Product of resistivity and mean free path and Fermi velocity of crystals of two elements

Below are calculated values of the product of resistivity and mean free path and Fermi velocity for 11 crystals of two elements. The method throughout was r2SCAN, run in the unnamed code. The crystal structures had been relaxed beforehand with PBEsol. The column of mean atomic mass comes from the chemical formula, not from the calculations.

| crystal | structure | resistivity × mean free path (×10⁻¹⁶ Ω m²) | mean Fermi velocity (×10⁵ m/s) | mean atomic mass (u) |
|---|---|---|---|---|
| LaZn | CsCl type | 11.184 | 4.5 | 102.1 |
| LaSe | rock salt | 11.695 | 7.3 | 108.9 |
| NiAg3 | P-6m2 | 8.778 | 6.2 | 95.6 |
| HfCl2 | fluorite | 12.161 | 1.9 | 83.1 |
| ScZn | Fd-3m | 11.776 | 2.1 | 55.2 |
| RbO2 | I4/mmm | 13.513 | 1.1 | 39.2 |
| CoW2 | fluorite | 6.131 | 3.6 | 142.2 |
| AlCu3 | Fm-3m | 7.095 | 12.3 | 54.4 |
| Ni3Si | Cu3Au type | 22.671 | 1.7 | 51.0 |
| Ir3Si | Cu3Au type | 8.574 | 2.9 | 151.2 |
| IrMo | P-3m1 | 7.110 | 5.2 | 144.1 |

Taken across the table, the crystals with the larger product of resistivity and mean free path mostly show the lower Fermi velocity. Compare LaSe and CoW2. Although LaSe has the larger product of resistivity and mean free path (11.695 ×10⁻¹⁶ Ω m², with 6.131 ×10⁻¹⁶ Ω m² for CoW2), its Fermi velocity is higher, at 7.3 ×10⁵ m/s against 3.6 ×10⁵ m/s. For product of resistivity and mean free path, the extremes are Ni3Si at 22.671 ×10⁻¹⁶ Ω m² and CoW2 at 6.131 ×10⁻¹⁶ Ω m², the former being the largest and the latter the smallest in the set. Product of resistivity and mean free path hardly separates LaSe from ScZn (11.695 ×10⁻¹⁶ Ω m² and 11.776 ×10⁻¹⁶ Ω m²), whereas Fermi velocity does so clearly (7.3 ×10⁵ m/s and 2.1 ×10⁵ m/s).